Computed maximum atomic spin moments for a set of crystals of space group Fm-3m

Using Quantum ESPRESSO 7.5 with LDA, we calculated the maximum atomic spin moments of 7 crystals of space group Fm-3m. The table summarizes the values. Before these calculations, the structures were relaxed with PBE. No calculation was needed for the mean atomic mass, since it follows from the formula.

| crystal | mean atomic mass (u) | max. spin moment of an atom (μB) |
|---|---|---|
| Fe3Si | 48.91 | 2.490 |
| MnNi6O8 | 35.67 | 0.010 |
| TiTl3F6 | 77.50 | 0.371 |
| Li6CuCl8 | 25.92 | 0.517 |
| NaLi2CrF6 | 20.29 | 2.342 |
| Ba2MnMoO6 | 52.15 | 3.813 |
| Tl3RuF6 | 82.82 | 0.624 |

The largest maximum atomic spin moment in the table belongs to Ba2MnMoO6 (3.813 μB), and the smallest belongs to MnNi6O8 (0.010 μB). Knowing the maximum atomic spin moment of a crystal in this table says little about its mean atomic mass.